Work function and mean nearest-neighbour distance across films with (100) faces

Unnamed-code calculations with r2SCAN gave the work function and mean nearest-neighbour distance of the 9 films with (100) faces set out in the table.

```
crystal         crystal structure                    film  work function (eV)  mean nearest-neighbour distance (Å)
ZrTiSi3Ge(100)                 C2                   8.7 Å                4.06                               2.5176
Sr4As2O(100)                    –  7 Å, Sr at the surface                2.88                               2.7370
NbMo5(100)                   P2/m                   8.3 Å                3.94                               2.5771
Nb5W2(100)                 I4/mmm                   8.0 Å                3.75                               2.7045
ThGe2(100)                   Cmmm                   4.0 Å                4.86                               2.7134
AlInBAs3(100)                Imm2                   9.6 Å                4.65                               2.3073
Ti2Si3Ge(100)                  C2                   8.5 Å                4.24                               2.5264
InSb(100)                   I-4m2                   9.0 Å                4.58                               3.0012
V8Au(100)                  I4/mmm                   4.4 Å                3.71                               2.4413
```

Sorting by mean nearest-neighbour distance does not bring the work function into any recognisable order here. The work function is largest for ThGe2(100) (4.86 eV) and smallest for Sr4As2O(100) (2.88 eV). Although the mean nearest-neighbour distance of Nb5W2(100) (2.7045 Å) is close to that of ThGe2(100) (2.7134 Å), the work function is quite different, 3.75 eV for Nb5W2(100) and 4.86 eV for ThGe2(100).